The density, minimum direct gap and mean nearest-neighbour distance of crystals that contain germanium

For this report, the density, minimum direct gap and mean nearest-neighbour distance of 10 crystals that contain germanium were calculated with PBE using VASP, and the results are collected in the following table.

| crystal | structure | density (g/cm³) | minimum direct gap (eV) | mean nearest-neighbour distance (Å) |
|---|---|---|---|---|
| GeO2 | Cc | 3.4 | 3.343 | 1.760 |
| GePb2S3 | P-3m1 | 6.6 | 0.264 | 2.877 |
| ZrGeO3 | P4mm | 4.9 | 2.256 | 2.062 |
| GeO2 | P6_3/mmc | 2.7 | 2.575 | 1.731 |
| HfAl2GeO6 | P4/mmm | 6.7 | 2.460 | 1.980 |
| La3AgGeS7 | P6_3 | 4.8 | 2.033 | 2.482 |
| Ge3PbTe4 | Cmmm | 6.6 | 0.316 | 3.026 |
| TlGeI3 | Cmcm | 5.7 | 1.776 | 3.125 |
| Ge5Te4S | Cm | 5.6 | 0.656 | 2.740 |
| GePbI4 | C2/m | 5.5 | 1.426 | 3.155 |

- The two ends of the range of mean nearest-neighbour distance are GePbI4, with the largest mean nearest-neighbour distance of 3.155 Å, and GeO2 (P6_3/mmc), with the smallest mean nearest-neighbour distance of 1.731 Å.
- In most cases, the crystals with a larger mean nearest-neighbour distance are the ones whose minimum direct gap is smaller, so the two properties tend to change in opposite directions.
- Not all crystals fit this pattern, as the case of GePbI4 and GePb2S3 shows: the mean nearest-neighbour distance of GePbI4 is larger (3.155 Å against 2.877 Å), while its minimum direct gap is larger (1.426 eV against 0.264 eV).